# Crystals that contain zinc: calculated band gaps

This table collects calculated band gaps for 20 crystals that contain zinc, obtained with r2SCAN in GPAW 26.7.0. Unlike the other columns, the mean atomic mass comes directly from the formula, not from the calculations.

| crystal | structure | mean atomic mass (u) | band gap (eV) |
|---|---|---|---|
| Cu2ZnSnSe4 | Pmm2 | 78 | 0.00 |
| Zn5Te3Se2 | C2/m | 87 | 0.00 |
| Zn4SeS3 | Cm | 55 | 2.35 |
| ZnGe3O7 | C2 | 36 | 2.95 |
| MgZn3O4 | I-42m | 36 | 1.85 |
| ZnBe2H6 | C222 | 10 | 5.68 |
| ZnPbTeSe | R3m | 120 | 1.05 |
| HfTaZnPt | P4mm | 155 | 0.00 |
| Cu2ZnSnSe4 | Amm2 | 78 | 0.00 |
| LuZn | CsCl type | 120 | 0.00 |
| ZrZn2 | cubic Laves | 74 | 0.00 |
| Mg2ZnCdHg2Te6 | Pmm2 | 116 | 1.12 |
| K6ZnTe4 | P6_3mc | 74 | 1.99 |
| ZnCd3Te4 | Amm2 | 114 | 1.19 |
| Ca5ZnO6 | P-6m2 | 30 | 2.74 |
| ZnCd3Te2Se2 | Cm | 102 | 0.95 |
| ZnCd5O6 | P2/m | 60 | 0.00 |
| ZrZn4SiGeSnN8 | P1 | 43 | 2.19 |
| CaZn10Cd | P6/mmm | 67 | 0.00 |
| Ti3Zn2O8 | R-3m | 31 | 2.37 |

In this table, the band gap tends to fall as the mean atomic mass rises. Against this tendency, ZnCd3Te4 combines a higher mean atomic mass than ZnCd5O6 (114 u against 60 u) with a band gap that is larger (1.19 eV against 0.00 eV). A further exception is Mg2ZnCdHg2Te6, which has a higher mean atomic mass than ZrZn2 (116 u against 74 u) but a larger band gap (1.12 eV against 0.00 eV).